**Table of elastic constant C11, elastic constant C13, elastic constant C44 and maximum zone-centre phonon frequency without LO shift for crystals of space group P4/nmm**

This table holds calculated elastic constant C11, elastic constant C13, elastic constant C44 and maximum zone-centre phonon frequency without LO shift for 11 crystals of space group P4/nmm. The method is SevenNet-0, and the program is SevenNet.

| crystal | C11 (GPa) | C13 (GPa) | C44 (GPa) | max. phonon at Γ, no LO shift (cm⁻¹) |
|---|---|---|---|---|
| ScInN2 | 323.86 | 131.11 | 100.90 | 484.28 |
| CaTi2Sn2 | 38.37 | 56.46 | 14.50 | 264.91 |
| ThSbSe | 98.51 | 47.45 | 19.75 | 134.86 |
| CaTiBePb2 | 63.76 | 47.86 | 14.61 | 432.79 |
| InAuSn | 56.48 | 41.77 | 3.62 | 110.62 |
| WO3 | 339.22 | 104.69 | 56.75 | 954.65 |
| ThSbS | 125.87 | 51.67 | 18.04 | 252.23 |
| TaNbN | 318.52 | 159.61 | 46.68 | 430.49 |
| ThSbTe | 81.48 | 47.79 | 23.20 | 122.35 |
| InAuBi | 61.78 | 41.19 | 4.50 | 106.83 |
| MgPd2Sn2 | 50.25 | 73.91 | 2.32 | 215.12 |

- The maximum zone-centre phonon frequency without LO shift ranges from 106.83 cm⁻¹ for InAuBi up to 954.65 cm⁻¹ for WO3.
- Crystals with a higher maximum zone-centre phonon frequency without LO shift mostly have a higher elastic constant C13 too.
- MgPd2Sn2 and CaTiBePb2 are one counterexample. The maximum zone-centre phonon frequency without LO shift of CaTiBePb2 (432.79 cm⁻¹) is higher than that of MgPd2Sn2 (215.12 cm⁻¹), but the elastic constant C13 of CaTiBePb2 (47.86 GPa) is lower than that of MgPd2Sn2 (73.91 GPa).
- Same maximum zone-centre phonon frequency without LO shift within a small margin, 432.79 cm⁻¹ for CaTiBePb2 and 430.49 cm⁻¹ for TaNbN, but a clear gap in elastic constant C13: 47.86 GPa and 159.61 GPa.